The following table presents calculated values of the minimum optical phonon frequency, maximum zone-centre phonon frequency without LO shift and density for 16 crystals that contain oxygen. The calculations were performed in UPET with PET-OMat-S.

\begin{tabular}{lrrrr}
\hline
crystal & structure & min. optical phonon at Γ (cm⁻¹) & max. phonon at Γ, no LO shift (cm⁻¹) & density (g/cm³) \\
\hline
Li2NiO2 & Immm & 242.40 & 616.28 & 3.556 \\
Sc2CrFeO6 & R3 & 185.17 & 623.20 & 4.388 \\
TiZnCO & R3m & 135.12 & 741.73 & 4.603 \\
Mn3SO6 & R3 & 131.36 & 695.28 & 4.630 \\
LiV2AgO4 & P2/m & 88.47 & 639.74 & 4.674 \\
MgZnO2 & R-3m & 152.33 & 520.85 & 5.088 \\
CdCo3O4 & P3m1 & 41.31 & 534.88 & 5.462 \\
Li2TaSbO6 & P4/m & -181.89 & 842.19 & 5.942 \\
La2ScAlO6 & P4/mmm & -109.48 & 725.43 & 6.006 \\
NaGdO2 & I4\_1/amd & 81.47 & 391.39 & 6.071 \\
W3MoO12 & P4mm & -151.98 & 1013.32 & 6.085 \\
CrInO3 & R3c & 141.32 & 612.11 & 6.178 \\
BaHfFe2O6 & R32 & -237.02 & 686.51 & 6.970 \\
In2NiO4 & I4/mmm & -209.46 & 724.07 & 7.028 \\
HfNbVIrO8 & Pmmm & -103.36 & 762.33 & 7.552 \\
PbZrO3 & Amm2 & -66.09 & 533.60 & 7.676 \\
\hline
\end{tabular}

Of the crystals in the table, Li2NiO2 has the highest minimum optical phonon frequency (242.40 cm⁻¹) and BaHfFe2O6 the lowest (-237.02 cm⁻¹). In most cases, a higher density is accompanied by a lower minimum optical phonon frequency.

Compared with CdCo3O4, CrInO3 has the higher density (6.178 g/cm³ against 5.462 g/cm³) and nevertheless the higher minimum optical phonon frequency (141.32 cm⁻¹ against 41.31 cm⁻¹), contrary to the tendency. With values of 6.085 g/cm³ and 6.178 g/cm³, W3MoO12 and CrInO3 are nearly alike in density, whereas their minimum optical phonon frequency of -151.98 cm⁻¹ and 141.32 cm⁻¹ sets them clearly apart.

By convention, imaginary phonon frequencies are reported in the table as negative numbers. Any such value signifies that the structure is unstable in this form.